Summary of mean nearest-neighbour distance, surface energy and work function in films with (001) faces that contain antimony

Using the unnamed code with PBEsol, we computed mean nearest-neighbour distance, surface energy and work function for 13 films with (001) faces that contain antimony. The values follow.

| crystal | crystal structure | film | mean nearest-neighbour distance (Å) | surface energy (J/m²) | work function (eV) |
|---|---|---|---|---|---|
| SbO2(001) | C2/c | 6.5 Å | 1.9487 | 1.2 | 5.100 |
| NiSbS(001) | P2_13 | 5.9 Å | 2.3174 | 0.7 | 4.613 |
| NiSbSe(001) | P2_13 | 6.0 Å | 2.4048 | 0.7 | 4.590 |
| Ni3Sn2Sb2(001) | C2/m | 5.1 Å | 2.5182 | 0.8 | 4.340 |
| PtSbAs(001) | P2_13 | 15.6 Å | 2.5210 | 1.1 | 4.905 |
| FeSbTe(001) | P2_1/c | 5.9 Å | 2.5376 | 0.7 | 4.337 |
| RhSb2(001) | P2_1/c | 9.0 Å | 2.5551 | 1.0 | 4.578 |
| AuSnSb(001) | P2_13 | 13.3 Å | 2.6879 | 0.5 | 4.329 |
| InAu3BiSb(001) | P2_1/m | 8.8 Å | 2.7067 | 0.5 | 4.403 |
| InAu3Sb2(001) | I4/mmm | 8.6 Å | 2.7400 | 0.3 | 4.634 |
| AuSn2Sb2(001) | C2/c | 9.8 Å | 2.7590 | 0.4 | 4.228 |
| ThSb(001) | rock salt | 9.4 Å | 3.0678 | 0.7 | 3.331 |
| LaSb(001) | rock salt | 16.4 Å | 3.1928 | 0.6 | 3.898 |

Where the mean nearest-neighbour distance is larger, the work function is usually smaller. Compared with Ni3Sn2Sb2(001), InAu3Sb2(001) has a larger mean nearest-neighbour distance (2.7400 Å, 2.5182 Å) and still a larger work function (4.634 eV, 4.340 eV). Of all entries, LaSb(001) has the largest mean nearest-neighbour distance, at 3.1928 Å, and SbO2(001) the smallest, at 1.9487 Å.